# Calculated formation energy and density of crystals that contain nitrogen

The table gives calculated values for 15 crystals that contain nitrogen. It shows the formation energy and density. We used PBE in VASP 6.6.1 for all of them.

| crystal | structure | formation energy (eV/atom) | density (g/cm³) |
|---|---|---|---|
| Ti3Mo5CN7 | Cm | -0.7869 | 7.599 |
| ZnGeN2 | Ima2 | 0.2370 | 4.936 |
| YAlInN3 | P3m1 | -0.7068 | 6.244 |
| Ga8P7N | Fm-3m | 0.0757 | 5.031 |
| Zr3C2N | Immm | -1.2528 | 6.758 |
| Ta8N5 | Cmmm | -0.8504 | 15.254 |
| Ga3InN4 | P-43m | -0.2788 | 6.175 |
| HfMo3N4 | P-3m1 | -0.6281 | 10.310 |
| Zr4HfN5 | C2/m | -1.7652 | 8.457 |
| Ta2Nb4C3N3 | Pc | -0.7212 | 9.995 |
| InBi2N3 | P-3m1 | 0.6518 | 10.095 |
| ZrHf3C2N2 | P4mm | -1.4267 | 11.505 |
| ZrTi3Nb2N6 | P3m1 | -1.4775 | 6.703 |
| GaAl3N4 | Pmc2_1 | -1.1721 | 3.932 |
| Hf2Mo3N5 | I4/mmm | -0.8033 | 10.918 |

Ta8N5 has the highest density in the table, at 15.254 g/cm³. GaAl3N4 has the lowest density, at 3.932 g/cm³. Looking at the formation energy and the density together, we find no clear relation between them. The 3 crystals that contain gallium have a mean density of 5.046 g/cm³. For the rest, the mean is 9.065 g/cm³.